Calculated band gaps of crystals with the rock-salt structure that contain chlorine

The following table gives band gaps for 6 crystals with the rock-salt structure that contain chlorine. The values were obtained from LDA calculations performed with FLEUR. The crystal structures had been relaxed beforehand with PBE. The values of mean atomic mass derive from the composition, not from the calculations.

| crystal | band gap (eV) | mean atomic mass (u) |
|---|---|---|
| AgCl | 0.61 | 71.7 |
| TlCl | 2.30 | 119.9 |
| RbCl | 4.39 | 60.5 |
| CsCl | 4.41 | 84.2 |
| NaCl | 4.60 | 29.2 |
| KCl | 4.61 | 37.3 |

In terms of band gap, KCl (4.61 eV) and AgCl (0.61 eV) mark the two ends of the range. Band gap and mean atomic mass broadly run against each other in this set, with a larger band gap usually matched by a lower mean atomic mass. TlCl and AgCl run against this tendency. The band gap of TlCl is larger (2.30 eV against 0.61 eV), yet its mean atomic mass is higher (119.9 u against 71.7 u).